### Computed work function and density of states near the Fermi level across films that contain silicon

Here we look at 9 films that contain silicon. Their work function and density of states near the Fermi level were calculated in Quantum ESPRESSO with PBE, and the table below shows the results. All calculations start from structures that were relaxed with PBEsol in a previous step.

| crystal | crystal structure | film | work function (eV) | DOS within 0.2 eV of the Fermi level (states/eV per atom) |
|---|---|---|---|---|
| TiSi2(001) | Fddd | 10.6 Å | 3.736 | 0.582 |
| TiSiGe(001) | C2/c | 6.5 Å | 3.945 | 0.964 |
| TiPtSi2(100) | Pmn2_1 | 8.1 Å | 4.393 | 0.487 |
| HfTaSi4(0001) | – | 9 Å, Hf at the surface | 3.540 | 0.594 |
| ZrSi(100) | Pnma | 3.5 Å | 3.056 | 0.874 |
| CoNiSi4(100) | C2/m | 12.3 Å | 4.885 | 0.254 |
| IrSi(001) | Pnma | 12.5 Å | 4.772 | 0.452 |
| ZrTiSi2(100) | Pmn2_1 | 5.6 Å | 3.869 | 0.543 |
| VSi2(0001) | P6_422 | 4.2 Å | 4.303 | 0.791 |

Of all the crystals here, TiSiGe(001) has the highest density of states near the Fermi level (0.964 states/eV per atom), while CoNiSi4(100) has the lowest (0.254 states/eV per atom). Crystals with a higher density of states near the Fermi level tend to have a smaller work function. Not every pair follows the trend. Compare TiSiGe(001) and HfTaSi4(0001): the density of states near the Fermi level is 0.964 states/eV per atom for TiSiGe(001) and 0.594 states/eV per atom for HfTaSi4(0001), while the work function is 3.945 eV and 3.540 eV, so here the work function is larger for the crystal whose density of states near the Fermi level is higher.